Density, formation energy and lattice parameter a of crystals with the spinel structure

Listed are 16 crystals with the spinel structure with their density, formation energy and lattice parameter a, as calculated with LDA in VASP.

```json
[
  {"crystal": "MgAl2O4", "density (g/cm³)": 3.6, "formation energy (eV/atom)": -3.418, "a (Å)": 8.0388},
  {"crystal": "ZnAl2O4", "density (g/cm³)": 4.7, "formation energy (eV/atom)": -3.049, "a (Å)": 8.0253},
  {"crystal": "Mg2PbO4", "density (g/cm³)": 6.6, "formation energy (eV/atom)": -2.304, "a (Å)": 8.6523},
  {"crystal": "MgMn2O4", "density (g/cm³)": 5.0, "formation energy (eV/atom)": -2.221, "a (Å)": 8.0877},
  {"crystal": "CaCo2O4", "density (g/cm³)": 5.1, "formation energy (eV/atom)": -1.940, "a (Å)": 8.3040},
  {"crystal": "ZnIn2O4", "density (g/cm³)": 6.9, "formation energy (eV/atom)": -1.849, "a (Å)": 8.8430},
  {"crystal": "Sc2CdS4", "density (g/cm³)": 3.7, "formation energy (eV/atom)": -1.687, "a (Å)": 10.5809},
  {"crystal": "CdNi2O4", "density (g/cm³)": 6.7, "formation energy (eV/atom)": -1.135, "a (Å)": 8.3588},
  {"crystal": "CoRh2O4", "density (g/cm³)": 7.5, "formation energy (eV/atom)": -0.998, "a (Å)": 8.3504},
  {"crystal": "MgMn2S4", "density (g/cm³)": 3.8, "formation energy (eV/atom)": -0.819, "a (Å)": 9.7580},
  {"crystal": "Al2CdSe4", "density (g/cm³)": 5.2, "formation energy (eV/atom)": -0.785, "a (Å)": 10.7386},
  {"crystal": "Co2NiS4", "density (g/cm³)": 5.3, "formation energy (eV/atom)": -0.728, "a (Å)": 9.1306},
  {"crystal": "Co2CuS4", "density (g/cm³)": 5.2, "formation energy (eV/atom)": -0.655, "a (Å)": 9.2581},
  {"crystal": "MgMn2Se4", "density (g/cm³)": 5.5, "formation energy (eV/atom)": -0.479, "a (Å)": 10.2993},
  {"crystal": "ZnCr2Se4", "density (g/cm³)": 5.9, "formation energy (eV/atom)": -0.436, "a (Å)": 10.3047},
  {"crystal": "Cr2CuSe4", "density (g/cm³)": 6.2, "formation energy (eV/atom)": -0.365, "a (Å)": 10.1111}
]
```

Of the crystals listed, Cr2CuSe4 has the highest formation energy (-0.365 eV/atom) and MgAl2O4 the lowest formation energy (-3.418 eV/atom). In most cases, the lattice parameter a increases as the formation energy does.

An exception: the formation energy of Co2NiS4 is higher than that of Sc2CdS4 (-0.728 eV/atom against -1.687 eV/atom), whereas its lattice parameter a is smaller (9.1306 Å against 10.5809 Å). A further deviation concerns Cr2CuSe4 and Al2CdSe4. Although Cr2CuSe4 has the higher formation energy (-0.365 eV/atom, compared with -0.785 eV/atom for Al2CdSe4), its lattice parameter a is smaller, at 10.1111 Å compared with 10.7386 Å for Al2CdSe4. The formation energy increases at every step down the group: MgMn2O4 -2.221 eV/atom, MgMn2S4 -0.819 eV/atom, MgMn2Se4 -0.479 eV/atom.